Crystals of space group Pmm2, with calculated mean nearest-neighbour distance, minimum optical phonon frequency and maximum zone-centre phonon frequency without LO shift

This table gives the mean nearest-neighbour distance, minimum optical phonon frequency and maximum zone-centre phonon frequency without LO shift of 18 crystals of space group Pmm2. The values come from MACE-MPA-0 calculations run in MACE. No calculation was needed for the mean atomic mass. The formula determines it.

| crystal | mean nearest-neighbour distance (Å) | min. optical phonon at Γ (cm⁻¹) | max. phonon at Γ, no LO shift (cm⁻¹) | mean atomic mass (u) |
|---|---|---|---|---|
| Mg2TiSnO6 | 1.9398 | -122 | 860.1 | 31.12 |
| KLaZr2O6 | 2.1982 | 49 | 749.3 | 45.64 |
| MgCdSnO3 | 2.0429 | 24 | 632.3 | 50.57 |
| Ba2SrZr3O9 | 2.2620 | 51 | 765.5 | 52.00 |
| In5BN6 | 1.9732 | -513 | 935.6 | 55.75 |
| Hf2Ti5NbSi8 | 2.6111 | -64 | 369.3 | 57.12 |
| MnFeNi6 | 2.4898 | 127 | 270.7 | 57.87 |
| AlInAsP | 2.4684 | 85 | 381.7 | 61.92 |
| CsGaSO | 2.2907 | 28 | 397.7 | 62.67 |
| Ga4As3P | 2.4341 | 74 | 332.9 | 66.83 |
| Ba2HgGeO5 | 2.1393 | -293 | 737.9 | 69.76 |
| GaSbAsN | 2.2242 | -100 | 385.7 | 70.10 |
| ScTaPb2O6 | 2.0937 | -75 | 704.2 | 73.63 |
| TaReMo2P4 | 2.4314 | 63 | 324.8 | 85.37 |
| FeNi2Ir | 2.5431 | 110 | 248.1 | 91.36 |
| NiCu2Ag3Sn2 | 2.7301 | 24 | 170.0 | 93.35 |
| CuAg5Sn2 | 2.9218 | 46 | 141.7 | 105.04 |
| In4Sb3P | 2.7232 | 39 | 284.0 | 106.94 |

In most cases, the crystal with the larger mean nearest-neighbour distance has the lower maximum zone-centre phonon frequency without LO shift. Some pairs break this pattern. Ba2SrZr3O9 and MgCdSnO3 form an exception. The mean nearest-neighbour distance of Ba2SrZr3O9 is 2.2620 Å, against 2.0429 Å for MgCdSnO3. The maximum zone-centre phonon frequency without LO shift of Ba2SrZr3O9 is 765.5 cm⁻¹, which is higher than the 632.3 cm⁻¹ of MgCdSnO3. Among these crystals, the maximum zone-centre phonon frequency without LO shift is highest for In5BN6 (935.6 cm⁻¹). It is lowest for CuAg5Sn2 (141.7 cm⁻¹). KLaZr2O6 and GaSbAsN agree closely in mean nearest-neighbour distance, with 2.1982 Å and 2.2242 Å. They differ clearly in maximum zone-centre phonon frequency without LO shift, with 749.3 cm⁻¹ and 385.7 cm⁻¹. The 7 crystals that contain oxygen have a mean maximum zone-centre phonon frequency without LO shift of 692.4 cm⁻¹. The other crystals have a mean of 349.5 cm⁻¹. Imaginary phonon frequencies are listed here as negative values. Where one occurs, the structure is not stable in this form.